We calculate band gap, formation energy and effective hole mass for 9 crystals that contain oxygen with PBE, using Quantum ESPRESSO, and list them below.

| crystal | structure | band gap (eV) | formation energy (eV/atom) | hole mass (mₑ) |
|---|---|---|---|---|
| La2YNbO7 | Ama2 | 3.0 | −3.2892 | 1.8 |
| SrZrAl2O6 | P4/mmm | 1.7 | −2.8945 | 0.8 |
| Ta2O5 | Pmmn | 2.3 | −2.8381 | 2.3 |
| AlBO3 | R-3c | 5.9 | −2.6854 | 1.3 |
| BaTi3Pb2O9 | Cmmm | 1.7 | −2.5524 | 0.7 |
| WSi2PbO8 | Pm | 0.5 | −1.9904 | 0.8 |
| MgMoPb2O6 | Fm-3m | 1.7 | −1.7955 | 0.5 |
| MgZn3Cd2O6 | P31m | 0.7 | −1.4522 | 0.4 |
| MnHgPb2O4 | P4/mmm | 0.3 | −1.0962 | 0.9 |

The highest formation energy belongs to MnHgPb2O4 (−1.0962 eV/atom), the lowest to La2YNbO7 (−3.2892 eV/atom). Across the table, band gaps and formation energies mostly move in opposite directions.

Compare AlBO3 with SrZrAl2O6: the band gap of AlBO3 is larger at 5.9 eV (against 1.7 eV), but its formation energy of −2.6854 eV/atom is higher than the −2.8945 eV/atom of SrZrAl2O6. Of the crystals listed, 4 contain lead. Their mean formation energy is −1.8586 eV/atom, that of the others −2.6319 eV/atom. With PBE, calculated band gaps tend to fall below measured values. Whether every crystal listed can be made remains open, since calculations of this kind do not show it. Some exist only on paper.